**On the minimum direct gaps of crystals that contain germanium**

Calculations with evGW@r2SCAN in VASP 6.6.1 yield the minimum direct gaps for 10 crystals that contain germanium. These values make up the table. The crystal structures had been relaxed beforehand with a different method, HSE06. The mean atomic mass in the table comes from the chemical formula, not from the calculations.

```
crystal           minimum direct gap (eV)  mean atomic mass (u)
Si3Ge3N8 (R3)                        5.70                    30
Si3Ge3N8 (C2)                        5.57                    30
GeO2 (P4_12_12)                      7.59                    35
GeS2 (P4_12_12)                      4.26                    46
Cd4SiGeO8 (P2/m)                     2.57                    48
SiGe (P-3m1)                         1.49                    50
Cd2Ge2AsP3 (C2)                      1.42                    67
GeSe2 (I-42d)                        3.51                    77
GeSe2 (P4_12_12)                     3.05                    77
GeTe2 (P4_12_12)                     1.87                   109
```

On the whole, the crystals with the larger minimum direct gap are those with the lower mean atomic mass. The tendency does not hold for GeSe2 (I-42d) and SiGe. Although the minimum direct gap is larger for GeSe2 (I-42d), at 3.51 eV compared with 1.49 eV, its mean atomic mass of 77 u is higher than the 50 u of SiGe. A further exception appears when GeTe2 is compared with Cd2Ge2AsP3. Here GeTe2 shows the larger minimum direct gap (1.87 eV against 1.42 eV). Yet its mean atomic mass of 109 u is higher than the 67 u found for Cd2Ge2AsP3. The minimum direct gap falls steadily in the series GeO2 7.59 eV, GeS2 4.26 eV, GeSe2 (P4_12_12) 3.05 eV, GeTe2 1.87 eV, in which one element descends its group.